### Crystals of space group P3m1 that contain sulfur and their minimum direct gap, density and lattice parameter a

Listed here are 8 crystals of space group P3m1 that contain sulfur with their minimum direct gap, density and lattice parameter a. All values were calculated with PBE in SIESTA.

```
crystal      minimum direct gap (eV)  density (g/cm³)  a (Å)
Mg2Hg2SeS3                     0.255              4.9  4.223
BaBeS2                         2.328              3.3  4.066
Mg2Zn3Hg3S8                    0.559              4.8  4.064
MgZnHgS3                       0.980              4.5  4.057
Zn6TeSeS4                      0.277              4.6  3.963
Zn3HgS4                        1.000              5.1  3.909
ScCuS2                         1.567              3.9  3.762
Zn3BeS4                        2.711              3.6  3.756
```

Where the density is higher, the minimum direct gap is in most cases smaller. One case against the tendency: Zn3HgS4, with a higher density than Zn6TeSeS4 (5.1 g/cm³ against 4.6 g/cm³), has a minimum direct gap of 1.000 eV, which is larger than the 0.277 eV of Zn6TeSeS4. Of all entries, Zn3BeS4 has the largest minimum direct gap (2.711 eV) and Mg2Hg2SeS3 the smallest (0.255 eV).